**Table of minimum direct gap, ionisation energy and electron affinity for films with (11-20) faces that contain arsenic**

Here we collect the minimum direct gap, ionisation energy and electron affinity of 14 films with (11-20) faces that contain arsenic. The values come from calculations with HSE06, run in VASP. The crystal structures had been relaxed with PBE before these calculations.

```
crystal            crystal structure                    film  minimum direct gap (eV)  ionisation energy (eV)  electron affinity (eV)
SrZn2As2(11-20)                P-3m1                   8.5 Å                    1.474                    4.26                    2.79
CaGa2As2(11-20)                 R-3m                   4.0 Å                    1.709                    4.38                    2.72
GaIn2SbAs2(11-20)               P3m1                   6.6 Å                    1.248                    5.21                    4.27
Ga3SbAs2(11-20)                 P3m1                   8.4 Å                    1.604                    5.21                    3.72
GaInSbAs(11-20)                 P3m1                   8.7 Å                    1.541                    5.26                    3.72
Ga3SbAsP(11-20)                 P3m1                   8.2 Å                    1.802                    5.29                    3.70
In4SbAsP2(11-20)                   –  9 Å, As at the surface                    1.401                    5.34                    3.94
GaInAs2(11-20)                  P3m1                   8.4 Å                    1.749                    5.50                    3.75
GaIn2As3(11-20)                 P3m1                   4.3 Å                    2.311                    5.57                    3.42
Al4SbAsP2(11-20)                 R3m                   8.1 Å                    1.899                    5.58                    4.02
Al3Ga2As5(11-20)                 R3m                   8.1 Å                    2.189                    5.63                    3.87
GaInAsP(11-20)                   R3m                   4.1 Å                    2.583                    5.80                    3.30
Al5AsP4(11-20)                   R3m                   7.8 Å                    2.218                    6.13                    4.09
Al3As2P(11-20)                  P3m1                   4.0 Å                    2.953                    6.25                    3.46
```

The minimum direct gap and the ionisation energy tend to rise together. A larger minimum direct gap usually goes with a higher ionisation energy. CaGa2As2(11-20) and In4SbAsP2(11-20) go against this trend. CaGa2As2(11-20) has the larger minimum direct gap of the two, 1.709 eV against 1.401 eV. Yet its ionisation energy is lower: 4.38 eV against 5.34 eV.

The mean ionisation energy is 5.90 eV for the 4 crystals that contain aluminium. It is 5.18 eV for the remaining ones. Of all crystals here, Al3As2P(11-20) has the highest ionisation energy, with 6.25 eV. At the other end is SrZn2As2(11-20), with 4.26 eV.